### Sheets that contain selenium and their density of states near the Fermi level and work function

This section treats 15 sheets that contain selenium. The table gives their density of states near the Fermi level and work function, each computed with LDA in SIESTA 5.4.2. The crystal structures used here come from an earlier relaxation with PBE+D3(BJ).

```
crystal	form	DOS within 0.2 eV of the Fermi level (states/eV per atom)	work function (eV)
W4Te7Se	single layer	0.204	4.57
NiSe	3 layers	1.274	5.07
HfVSe4	2 layers	0.509	5.57
Ta2SnSe6	2 layers	0.323	5.59
NbSn2Se6	2 layers	0.226	5.67
TaSe2	parallel, Se over Se	0.817	5.70
TaSnSe4	3 layers	0.417	5.71
TiSe2	2 layers	0.282	5.73
NbW2Se3S3	single layer	0.396	5.74
ZrHfVSe6	2 layers	0.560	5.82
Zr2HfSnSe8	2 layers	0.115	5.87
Ta2Se3S	2 layers	0.766	5.89
Zr2Sn2Se7S	single layer	0.211	6.09
ZrSnSe4	3 layers	0.265	6.12
HfSnSe4	2 layers	0.250	6.16
```

The work function does not follow the density of states near the Fermi level in any evident way here. The density of states near the Fermi level spans a range from 0.115 states/eV per atom for Zr2HfSnSe8 to 1.274 states/eV per atom for NiSe.